The following table collects minimum optical phonon frequency and maximum zone-centre phonon frequency without LO shift for 11 crystals of space group Amm2. These are calculated values, obtained with PET-OMat-S using UPET. The column with the mean atomic mass is not calculated. Its values follow from the formula of each crystal.

```
crystal     min. optical phonon at Γ (cm⁻¹)  mean atomic mass (u)  max. phonon at Γ, no LO shift (cm⁻¹)
InPdSn                                   66                 113.3                                   137
Cu5AuSn2                                 61                  94.0                                   198
Co5AuSn2                                 51                  91.1                                   235
Fe3CoNiPd                               154                  65.3                                   277
HfTiOs2As2                               23                 126.1                                   289
Ti2Co3Mo3                              -115                  70.0                                   297
La2PdSi6                               -185                  61.4                                   439
La2PtSi6                               -194                  71.3                                   441
La2NiSi6                               -154                  56.1                                   443
Hf2NbSnO8                               -47                  58.0                                   673
MnWC2                                   -81                  65.7                                   897
```

Crystals with a higher maximum zone-centre phonon frequency without LO shift tend to have a lower minimum optical phonon frequency. Hf2NbSnO8 and La2PdSi6 are one example that goes against this tendency. Hf2NbSnO8 has the higher maximum zone-centre phonon frequency without LO shift (673 cm⁻¹ against 439 cm⁻¹), but its minimum optical phonon frequency is higher: -47 cm⁻¹ against -185 cm⁻¹. Likewise, MnWC2 has a higher maximum zone-centre phonon frequency without LO shift than La2PtSi6 (897 cm⁻¹ and 441 cm⁻¹), and still its minimum optical phonon frequency is higher, at -81 cm⁻¹ for MnWC2 and -194 cm⁻¹ for La2PtSi6. The series La2NiSi6 -154 cm⁻¹, La2PdSi6 -185 cm⁻¹, La2PtSi6 -194 cm⁻¹ differs in a single element, taken further down the same group each time. Along it the minimum optical phonon frequency drops at every step. A negative entry in this phonon table should be read as an imaginary frequency. Where such a frequency appears, the structure is not stable in the form shown.